Calculations with PBE in PySCF gave the surface energy and work function listed here for 7 films with (100) faces.

```
crystal        crystal structure    film  surface energy (J/m²)  work function (eV)
TiPt(100)                   Pmma   6.9 Å                   1.91                 4.0
AlCu3(100)                  Pmmn   4.2 Å                   1.22                 4.6
Al3Ag(100)                  C2/m  14.3 Å                   0.68                 4.1
LaAu2Si2(100)             I4/mmm   4.4 Å                   1.03                 4.1
AgTe2Se(100)              I4/mmm   8.8 Å                   0.22                 4.7
Sn(100)                 I4_1/amd  14.8 Å                   0.40                 4.1
WMo(100)                    Cmmm   6.4 Å                   3.63                 3.8
```

For surface energy, the extremes were WMo(100) at 3.63 J/m² and AgTe2Se(100) at 0.22 J/m². Crystals with a larger work function mostly had a lower surface energy. A counterexample was AlCu3(100) compared with Al3Ag(100). Its work function of 4.6 eV exceeded the 4.1 eV of Al3Ag(100), but its surface energy of 1.22 J/m² was higher than the 0.68 J/m² of Al3Ag(100).